Computed bulk modulus, band gap and Young's modulus of crystals of space group P4/mmm

For 6 crystals of space group P4/mmm, bulk modulus, band gap and Young's modulus were computed with PBE, using Quantum ESPRESSO, and are collected below.

| crystal | bulk modulus (GPa) | band gap (eV) | Young's modulus (GPa) |
|---|---|---|---|
| AuPd | 155.05 | 0.0 | 115 |
| AgMo3 | 178.92 | 0.0 | 161 |
| PdPt | 213.74 | 0.0 | 162 |
| Ca2NbAlO6 | 171.28 | 1.2 | 246 |
| Na2HF | 33.05 | 3.5 | 57 |
| Li2BrCl | 28.38 | 5.5 | 44 |

There is a general tendency for a higher bulk modulus to come with a smaller band gap. An exception is Ca2NbAlO6 against AuPd. Its bulk modulus is higher (171.28 GPa against 155.05 GPa), yet its band gap is larger (1.2 eV against 0.0 eV).